We calculate the Young's modulus, elastic constant C11 and Drude plasma energy of 6 crystals with the rock-salt structure with AM05, using VASP, and collect the values in the table below.

| crystal | Young's modulus (GPa) | C11 (GPa) | Drude plasma energy (eV) |
|---|---|---|---|
| TaC | 565.9 | 784.53 | 8.3 |
| TiC | 461.4 | 564.79 | 3.6 |
| TiN | 489.3 | 644.46 | 7.9 |
| NbC | 514.5 | 708.53 | 7.5 |
| YAs | 130.8 | 196.54 | 2.6 |
| ZrC | 413.9 | 500.65 | 3.2 |

In most cases, a crystal with a higher Drude plasma energy also has a higher Young's modulus. The tendency does not hold for TiN and NbC. With 7.9 eV against 7.5 eV, TiN has the higher Drude plasma energy, yet its Young's modulus is lower: 489.3 GPa against 514.5 GPa. The Drude plasma energy is highest for TaC, at 8.3 eV, and lowest for YAs, at 2.6 eV.